Maximum shift of a host atom, defect formation energy and density of states near the Fermi level of point defects in crystals that contain nickel from calculation

The table below lists the maximum shift of a host atom, defect formation energy and density of states near the Fermi level of 13 point defects in crystals that contain nickel, calculated at the PBEsol level with the unnamed code.

<table>
<tr><th>crystal</th><th>crystal structure</th><th>defect</th><th>max. shift of a host atom (Å)</th><th>defect formation energy (eV)</th><th>DOS within 0.4 eV of the Fermi level (states/eV per atom)</th></tr>
<tr><td>FeNiB2</td><td>I-4m2</td><td>O interstitial, cell of 33 atoms</td><td>0.314</td><td>2.209</td><td>0.54</td></tr>
<tr><td>VCo4Ni3Si4</td><td>Pm</td><td>Si-on-Ni antisite (site 3 of 3), cell of 24 atoms</td><td>0.269</td><td>0.325</td><td>0.75</td></tr>
<tr><td>NiRuSi</td><td>Pm</td><td>Ni vacancy (site 3 of 4), cell of 23 atoms</td><td>0.212</td><td>1.456</td><td>0.70</td></tr>
<tr><td>Co3NiSi8</td><td>R-3m</td><td>Co vacancy (site 2 of 2), cell of 35 atoms</td><td>0.062</td><td>2.651</td><td>0.25</td></tr>
<tr><td>SrNiAgAs2</td><td>I-4m2</td><td>As-on-Ag antisite, +2% biaxial strain in the (001) plane, cell of 25 atoms</td><td>0.479</td><td>0.725</td><td>0.43</td></tr>
<tr><td>NiSi</td><td>Pmmn</td><td>O interstitial, cell of 33 atoms</td><td>0.427</td><td>0.609</td><td>0.29</td></tr>
<tr><td>NiPtSi2</td><td>Pmc2_1</td><td>Si vacancy (next to 4 Ni, 2 Pt and 2 Si), cell of 31 atoms</td><td>0.107</td><td>1.659</td><td>0.26</td></tr>
<tr><td>MnInNi2</td><td>Heusler</td><td>Mn vacancy, cell of 31 atoms</td><td>0.050</td><td>1.461</td><td>0.69</td></tr>
<tr><td>Al7Ni</td><td>I4/mmm</td><td>H interstitial, cell of 33 atoms</td><td>0.311</td><td>0.504</td><td>0.35</td></tr>
<tr><td>CoNiPt2</td><td>Cmmm</td><td>Pt vacancy (site 1 of 2), cell of 31 atoms</td><td>0.067</td><td>2.186</td><td>1.34</td></tr>
<tr><td>SrZrNi4P4</td><td>C2/m</td><td>O interstitial, cell of 31 atoms</td><td>0.618</td><td>-0.752</td><td>0.36</td></tr>
<tr><td>NiBi</td><td>NiAs type</td><td>H interstitial, cell of 33 atoms</td><td>0.174</td><td>0.370</td><td>0.60</td></tr>
<tr><td>NiPdGe</td><td>Pmn2_1</td><td>Pd vacancy (site 2 of 2), cell of 23 atoms</td><td>0.273</td><td>0.935</td><td>0.43</td></tr>
</table>

In this set of crystals, knowing the density of states near the Fermi level gives little indication of the maximum shift of a host atom. For the 3 crystals that contain cobalt, the mean density of states near the Fermi level amounts to 0.78 states/eV per atom, whereas the other crystals have a mean of 0.46 states/eV per atom.